Calculated mean nearest-neighbour distance and effective electron mass for crystals that contain rubidium

The table holds the mean nearest-neighbour distance and effective electron mass of 8 crystals that contain rubidium. All values are my own calculations with PBE, run in VASP 6.6.1.

```
crystal            structure  mean nearest-neighbour distance (Å)  electron mass (mₑ)
Rb3BiSbCl9              P3m1                               2.8433               1.004
Rb2ScAgBr6             Fm-3m                               2.9328               0.518
RbHO                    Cmcm                               1.5737               0.474
Rb2LiAu3               P-3m1                               3.1216               0.439
RbCl               rock salt                               3.3497               0.439
RbSnCl3     cubic perovskite                               3.0282               0.193
Rb3Sb                  Fm-3m                               3.8842               0.093
Rb2Mg2BiSb              P4mm                               3.2443               0.090
```

As a rule, a larger mean nearest-neighbour distance goes with a smaller effective electron mass in this table. RbCl does not fit this: its mean nearest-neighbour distance is larger than that of RbSnCl3 (3.3497 Å against 3.0282 Å), yet its effective electron mass is larger (0.439 mₑ against 0.193 mₑ). The largest mean nearest-neighbour distance here belongs to Rb3Sb, at 3.8842 Å. At the other end is RbHO, with 1.5737 Å.